Each row of the table is one of 8 point defects in crystals that contain platinum, and the columns give the density of states near the Fermi level, distance to the site's neighbours and change in volume per atom. These values were obtained by calculation with PBEsol in the unnamed plane-wave code.

```
crystal       crystal structure                                         defect  DOS within 0.4 eV of the Fermi level (states/eV per atom)  mean distance to neighbours (Å)  change in volume (%)
Pt2PbO4                     P-1                                        6.25% N                                                       0.33                           1.9385                  -0.2
Al2Pt              antifluorite                     Fe-doped, cell of 48 atoms                                                       0.42                           2.4475                  -0.7
Fe3Ni4Pd3Pt2               P2/m                     Co-doped, cell of 24 atoms                                                       0.87                           2.5605                  -1.7
Pt2Si3                 P6_3/mmc                     Au-doped, cell of 40 atoms                                                       0.29                           2.6010                   0.6
PdPtSi2                  P2_1/m  25% Ge, −3% biaxial strain in the (010) plane                                                       0.24                           2.6275                   1.6
Fe3Co5Pt8                  Amm2                                         10% Mn                                                       1.04                           2.6617                   0.6
PtRh                       R-3m                                       12.5% Ni                                                       1.55                           2.6869                  -1.8
MgPt5P                   P4/mmm                     Pb-doped, cell of 28 atoms                                                       0.32                           2.8568                   1.8
```

Scanning the density of states near the Fermi level column, you will find the largest value for PtRh with 12.5% Ni, at 1.55 states/eV per atom, and the smallest for PdPtSi2 with 25% Ge, at 0.24 states/eV per atom. A crystal with a higher density of states near the Fermi level will, more often than not, have a smaller change in volume per atom. The trend breaks for Fe3Co5Pt8 with 10% Mn and Fe-doped Al2Pt: Fe3Co5Pt8 with 10% Mn has a higher density of states near the Fermi level (1.04 states/eV per atom, against 0.42 states/eV per atom for Fe-doped Al2Pt), but the change in volume per atom of Fe3Co5Pt8 with 10% Mn is larger, at 0.6 % against -0.7 %.